Calculated lattice parameters a of crystals of the CsCl type

For this exercise, the lattice parameters a of 10 crystals of the CsCl type were calculated with PBE, using VASP 6.6.1, and collected in the table below. The mean atomic mass in the table was not a result of the calculations but followed directly from the formula.

```
crystal  mean atomic mass (u)   a (Å)
RbCd                       99  4.5461
BaY                       113  4.4491
BaSc                       91  4.2638
LaS                        85  3.5750
WSb                       153  3.3298
LiCl                       21  3.2645
ZnS                        49  3.1944
AlP                        29  3.1164
NaH                        12  2.9432
ZrH                        46  2.9197
```

As a rule, though not without exceptions, the crystals with the larger lattice parameter a were also those with the higher mean atomic mass. Comparing RbCd with WSb gave a counterexample. The lattice parameter a of RbCd, 4.5461 Å, was larger than that of WSb, 3.3298 Å, whereas its mean atomic mass, 99 u, was lower than the 153 u found for WSb.

The comparison of LiCl and ZrH gave a further exception. For LiCl the lattice parameter a came out larger, at 3.2645 Å against 2.9197 Å, and the mean atomic mass came out lower, at 21 u against 46 u. The lattice parameter a was largest for RbCd and smallest for ZrH, with values of 4.5461 Å and 2.9197 Å.